### Volume per atom, density and c/a ratio of crystals of space group I4/mmm

The table lists volume per atom, density and c/a ratio for 8 crystals of space group I4/mmm, calculated with PBEsol in the unnamed code. Mean atomic mass is listed for reference. It is determined by the formula and not by the calculations.

```
crystal,volume per atom (Å³),density (g/cm³),mean atomic mass (u),c/a
WSi2,13.4,9.94,80,2.44
LaRu2P2,17.1,7.84,81,2.64
Mn3N2,9.2,6.92,39,4.24
CaFe2As2,15.7,6.36,60,2.59
YNi2B2C,10.6,6.29,40,2.95
Ba2ZnN2,21.8,5.62,74,3.10
Sr3Zr2O7,14.7,5.23,46,5.05
MgB2,9.9,2.57,15,3.13
```

A higher density is mostly accompanied by a smaller c/a ratio. Compare Mn3N2 (density 6.92 g/cm³, c/a ratio 4.24) with YNi2B2C (density 6.29 g/cm³, c/a ratio 2.95). Here the crystal with the higher density has the larger c/a ratio. Of all entries, Sr3Zr2O7 has the largest c/a ratio, 5.05, and WSi2 the smallest, 2.44.